# Crystals of space group R-3m compared by band gaps

For 14 crystals of space group R-3m, the band gaps were computed at the PBE level with FLEUR. The table gives the results. The crystal structures had been relaxed with LDA before these calculations. No calculation was needed for the mean atomic mass, which follows from the formula.

| crystal | mean atomic mass (u) | band gap (eV) |
|---|---|---|
| Cs2ICl | 107 | 4.25 |
| K2ICl | 60 | 4.05 |
| Rb2ICl | 83 | 4.04 |
| Li2ICl | 44 | 3.42 |
| Na2ICl | 52 | 3.32 |
| SiGe | 50 | 0.43 |
| SiSn | 73 | 0.41 |
| Pb2TeSe | 155 | 0.39 |
| ZnHgS2 | 83 | 0.00 |
| Zr2Hf3N5 | 79 | 0.00 |
| CoPt | 127 | 0.00 |
| ZrNb4N5 | 53 | 0.00 |
| AlNi | 43 | 0.00 |
| AlCu6Ir | 75 | 0.00 |

In these data, the mean atomic mass does not follow the band gap in any clear way. Each step in Li2ICl 3.42 eV, Na2ICl 3.32 eV, K2ICl 4.05 eV, Rb2ICl 4.04 eV, Cs2ICl 4.25 eV takes one element one period further down its group, yet the band gap goes up at some steps and down at others.